**Computed values for point defects in crystals that contain iodine: maximum shift of a host atom, gap between filled and empty levels, defect formation energy and outward shift of the neighbours**

This table collects the calculated maximum shift of a host atom, gap between filled and empty levels, defect formation energy and outward shift of the neighbours of 7 point defects in crystals that contain iodine. All values come from PBEsol calculations carried out in GPAW.

| crystal | crystal structure | defect | max. shift of a host atom (Å) | gap between filled and empty levels (eV) | defect formation energy (eV) | mean outward shift of neighbours (Å) |
|---|---|---|---|---|---|---|
| Cs3I2Br | Cmmm | Cs vacancy (next to 4 Br, 6 Cs and 4 I), cell of 23 atoms | 0.3 | 0.00 | 3.852 | 0.00 |
| Cs2IBr | I4/mmm | I-on-Br antisite, −0.8% biaxial strain in the (001) plane, cell of 32 atoms | 0.1 | 4.06 | 0.354 | 0.05 |
| NaI | rock salt | Na vacancy, cell of 31 atoms | 0.1 | 0.00 | 3.653 | 0.06 |
| Na3Li3I2Cl4 | P2/m | Cl vacancy (site 2 of 2), cell of 23 atoms | 0.2 | 0.05 | 4.434 | 0.04 |
| KICl2 | P2_1/c | Cl-on-I antisite (3-fold site), cell of 32 atoms | 0.3 | 2.10 | 0.487 | -0.27 |
| Cu4I3Cl | P-43m | Cl vacancy, cell of 31 atoms | 0.8 | 0.00 | 2.484 | -0.84 |
| CsTlICl | P4mm | I vacancy, cell of 31 atoms | 0.1 | 0.00 | 2.968 | -0.10 |

- Crystals with a larger maximum shift of a host atom tend to have a smaller outward shift of the neighbours.
- The tendency does not hold for the Cl vacancy in Na3Li3I2Cl4 and the I vacancy in CsTlICl. Here the crystal with the larger maximum shift of a host atom, the Cl vacancy in Na3Li3I2Cl4 (0.2 Å against 0.1 Å), has the larger outward shift of the neighbours (0.04 Å against -0.10 Å).
- Taking the 4 crystals that contain chlorine separately gives a mean outward shift of the neighbours of -0.29 Å, while the remaining crystals average 0.04 Å.

All defects are taken to be neutral, with energies referred to exchange of atoms with the pure elements.